### Table of volume per atom, Debye temperature and density for crystals of four elements

The table lists volume per atom, Debye temperature and density for 17 crystals of four elements, calculated with MACE-MPA-0 in MACE 0.3.16.

\begin{tabular}{lrrrr}
\hline
crystal & structure & volume per atom (Å³) & elastic Debye temperature (K) & density (g/cm³) \\
\hline
GdTlTeSe & R3m & 33.17 & 163.34 & 7.11 \\
AlGaIn2Sb4 & P3m1 & 32.84 & 209.69 & 5.14 \\
Ba3Al3Si2Ge & R32 & 27.72 & 298.17 & 4.14 \\
La2TlCdAg4 & P4/mmm & 24.56 & 143.02 & 8.67 \\
Cd2Ag3BiO6 & C2/m & 16.65 & 233.80 & 7.09 \\
GaCd2AgO4 & Ama2 & 15.58 & 222.96 & 6.21 \\
Hf2TiNbSi8 & Pmm2 & 15.36 & 525.04 & 6.51 \\
Sr2SnPbO6 & Fm-3m & 14.84 & 328.71 & 6.68 \\
LaY2ScO6 & R3 & 14.62 & 462.39 & 5.20 \\
Ni3PtSiGe3 & Pm & 14.15 & 332.81 & 9.05 \\
Al4CoNi3Si4 & P2\_1/m & 14.10 & 462.28 & 4.47 \\
Ba2TiSnO6 & P4/mmm & 13.83 & 513.13 & 6.45 \\
MnFeCoPt & P4mm & 13.25 & 334.22 & 11.43 \\
YScSi2O7 & C2/c & 12.67 & 588.82 & 3.60 \\
AlGaIn2O6 & R3 & 11.16 & 534.62 & 6.28 \\
MgZn3Si4N8 & P1 & 10.69 & 753.12 & 4.32 \\
TaWCN & Pmm2 & 10.57 & 461.56 & 15.35 \\
\hline
\end{tabular}

Of all entries, MgZn3Si4N8 reaches the highest Debye temperature, 753.12 K, while La2TlCdAg4 has the lowest Debye temperature, 143.02 K. A higher Debye temperature generally goes with a smaller volume per atom here, though not in every case. An exception: Hf2TiNbSi8 has a higher Debye temperature than MnFeCoPt (525.04 K against 334.22 K), yet its volume per atom is larger (15.36 Å³ against 13.25 Å³). If the table is split, the 3 crystals that contain cadmium come to a mean Debye temperature of 199.93 K, the rest to 426.28 K.